**A survey of crystals that contain sodium by calculated elastic constant C13, elastic constant C11 and formation energy**

Listed below are 10 crystals that contain sodium, each with its elastic constant C13, elastic constant C11 and formation energy as calculated with PET-OMat-S in UPET.

| crystal | structure | C13 (GPa) | C11 (GPa) | formation energy (eV/atom) |
|---|---|---|---|---|
| Na2PbPN | P4/mmm | 22.98 | 82 | 0.28 |
| NaGe2 | CdI2 type | 14.08 | 76 | -0.04 |
| NaPtGe3 | I4mm | 64.04 | 70 | -0.28 |
| K3Na3Bi2 | P-6m2 | 4.35 | 18 | -0.33 |
| NaGdInHg | P4/nmm | 31.41 | 67 | -0.35 |
| Na4HgSb2 | R-3m | 4.80 | 32 | -0.37 |
| NaAsSe2 | R-3m | 22.77 | 83 | -0.51 |
| NaBiPI | R3m | 17.39 | 57 | -0.52 |
| Ba2NaLiBi2 | P-62m | 16.10 | 31 | -0.76 |
| NaLiSe2 | P6_3/mmc | 11.09 | 38 | -0.85 |

Of the crystals listed, NaAsSe2 has the highest elastic constant C11, 83 GPa, and K3Na3Bi2 the lowest, 18 GPa. A higher elastic constant C11 is, for the most part, accompanied by a higher elastic constant C13. One exception is NaAsSe2: its elastic constant C11 is higher than that of NaPtGe3 (83 GPa against 70 GPa), yet its elastic constant C13, 22.77 GPa, is lower than that of NaPtGe3, 64.04 GPa. On average, the elastic constant C11 is 35 GPa for the 3 crystals that contain bismuth, against 64 GPa for the rest.

As with any calculations of this type, they do not establish that all of these crystals can be made, and some exist only on paper.